## Crystals that contain calcium and their band gap and effective hole mass

The table below lists the band gap and effective hole mass of 6 crystals that contain calcium, calculated with PBEsol in FLEUR. The crystal structures were relaxed with PBE before these calculations. From the formula alone follows the mean atomic mass, so this column is not a calculated result.

```json
[
  {"crystal": "Ca3In2N4 (C2/c)", "band gap (eV)": 0.8, "mean atomic mass (u)": 45.10, "hole mass (mₑ)": 0.38},
  {"crystal": "Ca3Al2N4 (C2/c)", "band gap (eV)": 2.5, "mean atomic mass (u)": 25.58, "hole mass (mₑ)": 0.78},
  {"crystal": "SrCaO2 (R-3m)", "band gap (eV)": 3.3, "mean atomic mass (u)": 39.92, "hole mass (mₑ)": 0.82},
  {"crystal": "Ca2PbBr6 (P-3m1)", "band gap (eV)": 3.0, "mean atomic mass (u)": 85.20, "hole mass (mₑ)": 0.92},
  {"crystal": "Ca2PbCl6 (P-3m1)", "band gap (eV)": 3.9, "mean atomic mass (u)": 55.56, "hole mass (mₑ)": 1.29},
  {"crystal": "Ca2PbF6 (P-3m1)", "band gap (eV)": 4.7, "mean atomic mass (u)": 44.59, "hole mass (mₑ)": 4.88}
]
```

For effective hole mass, the extremes are Ca2PbF6 with 4.88 mₑ and Ca3In2N4 with 0.38 mₑ. There is a tendency for the effective hole mass to be larger where the band gap is larger. Compared with Ca2PbBr6, SrCaO2 has the larger band gap (3.3 eV against 3.0 eV), but its effective hole mass, 0.82 mₑ, is smaller than the 0.92 mₑ of Ca2PbBr6. Replacing one element by the next heavier member of its group lowers the effective hole mass each time: Ca2PbF6 4.88 mₑ, Ca2PbCl6 1.29 mₑ, Ca2PbBr6 0.92 mₑ. Averaged over the 3 crystals that contain lead, the effective hole mass is 2.36 mₑ, compared with 0.66 mₑ for the rest.